For 15 crystals of three elements, the shear modulus, Poisson's ratio, volume per atom and Debye temperature given below were calculated with PET-MAD-S 1.6, using UPET.

| crystal | shear modulus (GPa) | Poisson's ratio | volume per atom (Å³) | elastic Debye temperature (K) |
|---|---|---|---|---|
| HfTiC2 (P4/nmm) | 174.96 | 0.1855 | 11.439 | 639.10 |
| Ca4Te3Se (Pm-3m) | 28.19 | 0.2238 | 31.031 | 272.97 |
| AlWSe4 (C2/m) | 38.39 | 0.2348 | 21.748 | 282.89 |
| LiLaGa3 (I-4m2) | 39.65 | 0.2407 | 19.798 | 314.94 |
| Rb2ClF (P4/mmm) | 12.28 | 0.2487 | 30.474 | 211.62 |
| Al5As3P2 (R3m) | 42.44 | 0.2534 | 21.936 | 430.71 |
| SiGe3Sn2 (Imm2) | 32.45 | 0.2599 | 26.119 | 280.72 |
| HfNbO4 (Pc) | 94.87 | 0.3136 | 11.210 | 503.84 |
| LiIn2Pt (Heusler) | 33.41 | 0.3292 | 17.490 | 232.23 |
| Zn3Br4F2 (I4/mmm) | 14.46 | 0.3345 | 24.218 | 213.76 |
| InCuSe2 (P3m1) | 18.45 | 0.3495 | 24.538 | 207.43 |
| HgCdSe2 (P-4m2) | 13.74 | 0.3665 | 29.322 | 156.20 |
| Cd5TeS4 (R3m) | 15.30 | 0.3718 | 27.092 | 195.28 |
| P3Se2S (P-3m1) | 22.46 | 0.3786 | 18.006 | 291.39 |
| Hg3SeS2 (I-4m2) | 12.49 | 0.3868 | 27.328 | 143.72 |

Where the shear modulus is higher, the volume per atom is mostly smaller. Although Ca4Te3Se has a higher shear modulus than Zn3Br4F2 (28.19 GPa and 14.46 GPa), its volume per atom of 31.031 Å³ is larger than the 24.218 Å³ of Zn3Br4F2.